Below are the Poisson's ratio and transverse speed of sound of 14 crystals of four elements. We calculated them with SevenNet-l3i5, using SevenNet.

```
crystal	structure	Poisson's ratio	transverse speed of sound (km/s)
ZnCd5SeS5	P2	0.3646	1.86
LuYAl2O6	P2_1/c	0.2994	3.31
YSc2In2N5	P1	0.2793	3.79
MgCdPb2N4	I-4	0.3526	2.08
KScSn2O6	Amm2	0.3206	3.10
Mg3Cd3Cu2O8	Pmm2	0.3554	2.62
Al5GaSb5As	Pm	0.3333	2.06
InAg2BS4	I-4	0.3844	1.86
HfNbSiC	R3m	0.2944	3.06
AlBBiAs	P3m1	0.2771	2.14
TiVSiC	R3m	0.3455	3.77
ScAlGa2O6	R3	0.3072	4.11
Y6ScAlN8	C2/m	0.2581	4.15
Al2AgAuO4	C2/m	0.3299	2.86
```

Crystals with a higher transverse speed of sound tend to have a lower Poisson's ratio. The rule is not strict. Compare TiVSiC and AlBBiAs. TiVSiC has the higher transverse speed of sound, 3.77 km/s against 2.14 km/s. But its Poisson's ratio, 0.3455, is higher than the 0.2771 of AlBBiAs. Likewise, compare Mg3Cd3Cu2O8 with Al5GaSb5As. With 2.62 km/s, Mg3Cd3Cu2O8 has the higher transverse speed of sound, while Al5GaSb5As has 2.06 km/s. Still, the Poisson's ratio of Mg3Cd3Cu2O8 is higher: 0.3554, whereas Al5GaSb5As has 0.3333. Of all the crystals here, InAg2BS4 has the highest Poisson's ratio: 0.3844. At the other end sits Y6ScAlN8, with 0.2581.